Crystals of space group Pm: formation energy and bulk modulus

We ran PET-OMat-S calculations in UPET 0.3.1 for 11 crystals of space group Pm, and the table gives their formation energy and bulk modulus.

| crystal | formation energy (eV/atom) | bulk modulus (GPa) |
|---|---|---|
| Pd4Si3Ge | −0.50 | 137 |
| CrWMo6N8 | −0.45 | 347 |
| AlGaB2N4 | −0.72 | 234 |
| Ni2IrMoSi4 | −0.40 | 175 |
| Ni3Cu2AuSn2 | −0.07 | 135 |
| Ti2PtWSi4 | −0.42 | 156 |
| Co4SiGe3 | −0.27 | 157 |
| Y2ScIn5N8 | −0.52 | 158 |
| CoNi2PtSi2Ge2 | −0.40 | 156 |
| HfNiPt2Si4 | −0.51 | 142 |
| Ca3Ag2AuSb2P | −0.72 | 55 |

Sorting the crystals by bulk modulus leaves the formation energies without a clear trend. Of all entries, CrWMo6N8 has the highest bulk modulus (347 GPa) and Ca3Ag2AuSb2P the lowest bulk modulus (55 GPa).